Calculated bulk modulus, density and Young's modulus: crystals that contain indium

For each of 15 crystals that contain indium, the table gives bulk modulus, density and Young's modulus. These are PET-OMat-S results obtained with UPET. These calculations do not show whether all of these crystals can be made. Some exist only on paper.

| crystal | structure | bulk modulus (GPa) | density (g/cm³) | Young's modulus (GPa) |
|---|---|---|---|---|
| Li2InAg | F-43m | 41.1 | 5.5 | 50 |
| NaGdInHg | P4/nmm | 38.0 | 7.8 | 48 |
| Ga3InSbAs3 | Pmm2 | 51.3 | 5.2 | 75 |
| ScAl2Ga2InN6 | Cm | 155.9 | 4.8 | 200 |
| Al5Ga3In2Sb10 | Pm | 43.2 | 4.7 | 63 |
| Zr2InCoNi | Cmmm | 127.9 | 8.0 | 143 |
| AlGaIn2N4 | P3m1 | 142.2 | 5.8 | 187 |
| In3As2P | P3m1 | 51.2 | 5.1 | 70 |
| InAgSe2 | P4/nmm | 54.8 | 6.8 | 41 |
| InPt5Pb | P4/mmm | 148.8 | 16.5 | 128 |
| YAl3Ga3InN8 | Pm | 153.9 | 5.0 | 195 |
| Sc3GaIn2N6 | Pm | 153.6 | 6.1 | 201 |
| AlInAsP | P3m1 | 61.6 | 4.1 | 83 |
| ScIn3N4 | Pm-3m | 164.1 | 7.3 | 247 |
| Al3Ga4InAs8 | Pm | 60.6 | 4.6 | 91 |

- Density: maximum 16.5 g/cm³ (InPt5Pb), minimum 4.1 g/cm³ (AlInAsP).
- No clear connection between bulk modulus and density is apparent here.
- Of the crystals listed, 6 contain aluminium. Their mean density is 4.8 g/cm³, against 7.6 g/cm³ for the others.